## Crystals with the half-Heusler structure and their density and lattice parameter a

For 14 crystals with the half-Heusler structure, density and lattice parameter a were calculated with UPET at the PET-OMat-S+D3(BJ) level, and the results are collected below. The column of mean atomic masses follows from each formula and needs no calculation.

| crystal | density (g/cm³) | mean atomic mass (u) | a (Å) |
|---|---|---|---|
| LuNiBi | 11.7 | 148 | 6.3146 |
| TiPtSn | 10.3 | 121 | 6.1634 |
| HfNiSi | 9.4 | 88 | 5.7146 |
| YNiBi | 9.0 | 119 | 6.4010 |
| ScAuSn | 9.0 | 120 | 6.4298 |
| ScAuGe | 8.7 | 105 | 6.2094 |
| NbCoSn | 8.7 | 90 | 5.9145 |
| ScAuSi | 7.8 | 90 | 6.1229 |
| TiNiSn | 7.4 | 75 | 5.8714 |
| ScNiSb | 6.8 | 75 | 6.0265 |
| VCoSi | 5.9 | 46 | 5.3630 |
| LiZnAs | 4.9 | 49 | 5.8566 |
| LiCdP | 4.6 | 50 | 6.0254 |
| LiMgP | 2.0 | 21 | 5.9004 |

Where the mean atomic mass is higher, the lattice parameter a is usually larger too. The trend does not hold for HfNiSi and LiCdP. Although HfNiSi has the higher mean atomic mass (88 u against 50 u), its lattice parameter a is smaller: 5.7146 Å against 6.0254 Å. Going down the group in ScAuSi 6.1229 Å, ScAuGe 6.2094 Å, ScAuSn 6.4298 Å, the lattice parameter a increases every time. Taking the 3 crystals that contain silicon separately, their mean lattice parameter a is 5.7335 Å, and that of the others 6.1012 Å.